The table lists mean nearest-neighbour distance and density for 15 crystals that contain silicon, calculated at the PBE level with GPAW. Values of mean atomic mass come from the chemical formula rather than from the calculations.

| crystal | mean atomic mass (u) | mean nearest-neighbour distance (Å) | density (g/cm³) |
|---|---|---|---|
| HfMoSi (P3m1) | 100.8 | 2.548 | 9.319 |
| TiRu2Si (P4/mmm) | 69.5 | 2.599 | 8.543 |
| NbReSi4 (C2/m) | 65.2 | 2.636 | 7.795 |
| SiPb3O8 (Cmmm) | 64.8 | 1.971 | 8.440 |
| Ni8SiGe3 (P-6m2) | 59.6 | 2.376 | 8.450 |
| Co8Si3Ge5 (R3) | 57.4 | 2.347 | 8.018 |
| TiNiSi2Ge2 (F222) | 51.3 | 2.607 | 5.846 |
| CoMoSi4 (Cmme) | 44.5 | 2.447 | 5.735 |
| Si3Ge (C2) | 39.2 | 2.374 | 3.381 |
| NiSi3P4 (I-42m) | 33.4 | 2.215 | 3.118 |
| Si2GeSnO8 (Cmmm) | 31.3 | 1.845 | 5.432 |
| ZrSiO4 (C2) | 30.6 | 1.716 | 2.138 |
| Si3C2 (Cm) | 21.7 | 1.858 | 2.994 |
| SiC (Ama2) | 20.0 | 1.722 | 2.927 |
| SiO2 (I4/mmm) | 20.0 | 1.625 | 1.835 |

In general, the mean nearest-neighbour distance is larger where the mean atomic mass is higher. Compare SiPb3O8 with CoMoSi4: the mean atomic mass is 64.8 u against 44.5 u, while the mean nearest-neighbour distance is 1.971 Å against 2.447 Å, so the mean nearest-neighbour distance of SiPb3O8 is smaller despite its higher mean atomic mass. The mean atomic mass barely separates NbReSi4 (65.2 u) from SiPb3O8 (64.8 u). The mean nearest-neighbour distance does: 2.636 Å against 1.971 Å.